**Exercise: bulk modulus, effective hole mass and elastic constant C11 for a set of crystals that contain aluminium**

Here 9 crystals that contain aluminium are set out with their bulk modulus, effective hole mass and elastic constant C11. None of these figures is measured: each was computed with PBE in VASP.

```
crystal   structure  bulk modulus (GPa)  hole mass (mₑ)  C11 (GPa)
Al4As3P         R3m                  71            0.26      133.9
YAlIn2N4       P3m1                 127            0.34      196.3
AlGa2As3      I-4m2                  63            0.10      123.8
AlB2AsP2       P3m1                 111            0.34      224.3
AlB2PN2       I-4m2                 207            0.39      457.0
Al3BiSb2      I-4m2                  46            0.10       86.8
AlB2SbP2       P3m1                  99            0.28      195.7
Al3AsP2       I-4m2                  77            0.31      145.7
AlBO3          R-3c                 203            1.28      480.2
```

Splitting the table, the mean effective hole mass is 0.57 mₑ for the 4 crystals that contain boron and 0.22 mₑ for the remaining ones. Crystals with a larger effective hole mass tend, on the whole, to have a higher elastic constant C11 as well. This does not hold for every pair. Although the effective hole mass of Al3AsP2 (0.31 mₑ) is larger than that of AlB2SbP2 (0.28 mₑ), the elastic constant C11 of Al3AsP2 is lower: 145.7 GPa against 195.7 GPa.